Results for films that contain carbon: surface energy and mean nearest-neighbour distance

The table lists surface energy and mean nearest-neighbour distance for 7 films that contain carbon, calculated with MACE-MPA-0 in MACE 0.3.16.

| crystal | crystal structure | film | surface energy (J/m²) | mean nearest-neighbour distance (Å) |
|---|---|---|---|---|
| KCaCO3F(11-20) | P-6m2 | 10.3 Å | 0.441 | 1.7893 |
| Al2CO(11-20) | P-6m2 | 5.2 Å | 1.306 | 1.9426 |
| TiCr2WC2(110) | P4mm | 8.5 Å | 2.305 | 1.9641 |
| HfTi2CN2(10-10) | P-3m1 | 8.0 Å | 2.943 | 2.0545 |
| Sr2CN2Cl2(100) | C2/m | 14.3 Å | 0.749 | 2.0805 |
| TiC(110) | rock salt | 7.6 Å | 3.470 | 2.0825 |
| HfTa2C3(10-10) | P-3m1 | 8.3 Å | 3.385 | 2.1141 |

The highest surface energy belongs to TiC(110) (3.470 J/m²), the lowest to KCaCO3F(11-20) (0.441 J/m²). A larger mean nearest-neighbour distance mostly goes with a higher surface energy.

Exceptions exist, among them Sr2CN2Cl2(100) and TiCr2WC2(110). The mean nearest-neighbour distance of Sr2CN2Cl2(100) is larger (2.0805 Å versus 1.9641 Å), while its surface energy is lower (0.749 J/m² versus 2.305 J/m²). Averaged over the 3 crystals that contain titanium, the surface energy is 2.906 J/m². The others average 1.470 J/m².